Density and volume per atom of crystals of space group Ama2

We calculated the density and volume per atom of 15 crystals of space group Ama2 with PBEsol in SIESTA, and the results are listed below.

```
crystal     density (g/cm³)  volume per atom (Å³)
Sr2SnS4                 3.8                26.421
SrCu2PbSe4              6.2                24.679
NbV2Zn                  7.6                14.257
NbV2Al                  6.2                14.777
Nb2MnGe                 8.7                14.898
MnZnW                  13.1                12.809
SrCu2SnSe4              5.5                24.484
LaMoP3                  4.6                23.457
SrTiCu2Se4              5.1                23.357
In2CuAgSe4              5.6                26.467
NbV2In                  7.9                16.213
TaMnZn                 12.4                13.470
NbV2Ga                  7.5                14.544
Ga2HgS4                 5.0                22.122
TaTlCu2S4               6.1                21.944
```

- A larger volume per atom mostly goes with a lower density in this table, although the trend is not strict.
- Not all crystals follow this pattern. The volume per atom is larger for SrCu2PbSe4 (24.679 Å³) than for Ga2HgS4 (22.122 Å³), whereas the density of SrCu2PbSe4 (6.2 g/cm³) is higher than that of Ga2HgS4 (5.0 g/cm³).
- For SrCu2PbSe4, the mean atomic mass is 92.2 u, while for Ga2HgS4 it is 66.9 u. That difference explains why SrCu2PbSe4 is denser than Ga2HgS4 despite its larger volume per atom, since density is the mean atomic mass divided by the volume per atom.
- With only one element changing down its group, the density climbs steadily: NbV2Al 6.2 g/cm³, NbV2Ga 7.5 g/cm³, NbV2In 7.9 g/cm³.